Using UPET with PET-OMat-S, we calculated the outward shift of the neighbours and maximum shift of a host atom of 9 point defects in crystals that contain aluminium. The results are tabulated here.

| crystal | crystal structure | defect | mean outward shift of neighbours (Å) | max. shift of a host atom (Å) |
|---|---|---|---|---|
| TiNbAl2Ru4 | R-3m | Al vacancy, cell of 31 atoms | 0.0 | 0.04 |
| Sc3AlN4 | Pmmm | Sc-on-Al antisite, +0.75% biaxial strain in the (100) plane, cell of 32 atoms | 0.1 | 0.08 |
| AlInCu2O4 | Pnnm | Cu vacancy, cell of 31 atoms | 0.1 | 0.08 |
| GaAlP2 | P-4m2 | Al vacancy, cell of 31 atoms | -0.1 | 0.09 |
| AlGaIn2Sb4 | P-4m2 | Ga-on-In antisite, cell of 32 atoms | -0.1 | 0.13 |
| Ti6Al16Ir7 | Fm-3m | Ti-on-Ir antisite (site 2 of 2), cell of 29 atoms | 0.1 | 0.20 |
| Al3AsP2 | P3m1 | Al-on-P antisite (site 2 of 2), cell of 24 atoms | 0.2 | 0.24 |
| Al4PN3 | Pm | Al vacancy (site 1 of 4), +1.5% biaxial strain in the (001) plane, cell of 31 atoms | 0.3 | 0.57 |
| AlGaInSb3 | P3m1 | Sb vacancy (next to 3 Al and 1 Ga), cell of 23 atoms | -0.2 | 0.89 |

Across the set, maximum shift of a host atom spans 0.04 Å (the Al vacancy in TiNbAl2Ru4) to 0.89 Å (the Sb vacancy in AlGaInSb3). Across these crystals, outward shift of the neighbours does not follow maximum shift of a host atom in any evident way.